This table lists mean nearest-neighbour distance, formation energy and density for 12 crystals of three elements, all calculated with PBEsol in GPAW.

| crystal | structure | mean nearest-neighbour distance (Å) | formation energy (eV/atom) | density (g/cm³) |
|---|---|---|---|---|
| ScTaPb2 | Amm2 | 2.9381 | 0.1272 | 12.008 |
| CuAu3Si4 | P2/m | 2.4789 | 0.0799 | 9.448 |
| MnNi2Sb | Heusler | 2.5829 | -0.1050 | 9.204 |
| Tl2PbSe3 | C2/m | 2.9384 | -0.3332 | 8.766 |
| ZrNb3N4 | Pm-3m | 2.2065 | -1.3848 | 8.231 |
| Cu4Te3Se | P-6m2 | 2.6307 | -0.0221 | 7.849 |
| ScCoTe | half-Heusler | 2.5848 | -0.8681 | 7.229 |
| LaCd2Ge2 | P-3m1 | 2.7728 | -0.3776 | 7.026 |
| TaAsO4 | Pc | 1.8670 | -2.1256 | 6.960 |
| AgBiS2 | R3m | 2.5508 | -0.1237 | 6.089 |
| SrWS4 | I4_1/a | 2.3363 | -0.9670 | 4.367 |
| KBiF6 | P4_2/mcm | 2.0852 | -2.2186 | 4.211 |

There's a general trend here: the larger the mean nearest-neighbour distance, the higher the formation energy, more or less. LaCd2Ge2 and CuAu3Si4 don't follow the trend. The mean nearest-neighbour distance of LaCd2Ge2 is 2.7728 Å, that of CuAu3Si4 2.4789 Å, yet LaCd2Ge2 has the lower formation energy: -0.3776 eV/atom against 0.0799 eV/atom.